Calculated values of substitution energy and density of states near the Fermi level are given below for 15 antimony-doped crystals that contain tin. All were obtained with r2SCAN using the unnamed plane-wave code.

| crystal | crystal structure | defect | substitution energy (eV) | DOS within 0.4 eV of the Fermi level (states/eV per atom) |
|---|---|---|---|---|
| Nb3Sn | Pm-3n | Sb-doped, cell of 32 atoms | -0.539 | 1.078 |
| Th2Sn3Bi3 | R-3m | Sb-doped, cell of 32 atoms | -0.155 | 0.556 |
| CoSn2 | I4/mcm | Sb-doped, cell of 24 atoms | 0.186 | 0.490 |
| LaNiAuSn2 | Cmme | Sb-doped, cell of 30 atoms | -0.218 | 0.392 |
| AuSn4 | C2/c | Sb-doped, cell of 30 atoms | 0.153 | 0.383 |
| GeSn2Te4 | P-1 | Sb-doped, cell of 35 atoms | 0.309 | 0.359 |
| Ag4SnBi | F-43m | Sb-doped, cell of 24 atoms | 0.177 | 0.325 |
| Y2Al3SiSn | Cm | Sb-doped, cell of 28 atoms | -0.276 | 0.265 |
| GeSn | P-3m1 | Sb-doped, cell of 36 atoms | 0.144 | 0.213 |
| SiGeSn2 | P3m1 | Sb-doped, cell of 32 atoms | 0.310 | 0.179 |
| SiSn | Cm | Sb-doped, cell of 32 atoms | 0.428 | 0.177 |
| Si5Sn2 | R3m | Sb-doped, cell of 42 atoms | 0.663 | 0.161 |
| SiGe4Sn3 | P-43m | Sb-doped, cell of 32 atoms | 0.764 | 0.137 |
| Si2GeSnC2 | P3m1 | Sb-doped, cell of 54 atoms | 1.665 | 0.111 |
| Si4GeSn2C5 | Cm | Sb-doped, cell of 36 atoms | 3.466 | 0.093 |

Where the substitution energy is higher, the density of states near the Fermi level is, as a rule, lower. Against this trend, the density of states near the Fermi level of Sb-doped CoSn2 (0.490 states/eV per atom) is higher than that of Sb-doped Y2Al3SiSn (0.265 states/eV per atom), even though the substitution energy of Sb-doped CoSn2 (0.186 eV) is higher than that of Sb-doped Y2Al3SiSn (-0.276 eV). Sb-doped GeSn2Te4 and Sb-doped GeSn also depart from the tendency. Although a higher substitution energy is found for Sb-doped GeSn2Te4 (0.309 eV against 0.144 eV), its density of states near the Fermi level is higher, with 0.359 states/eV per atom against 0.213 states/eV per atom for Sb-doped GeSn.

The energies listed are for neutral defects, the atoms being exchanged with the pure elements.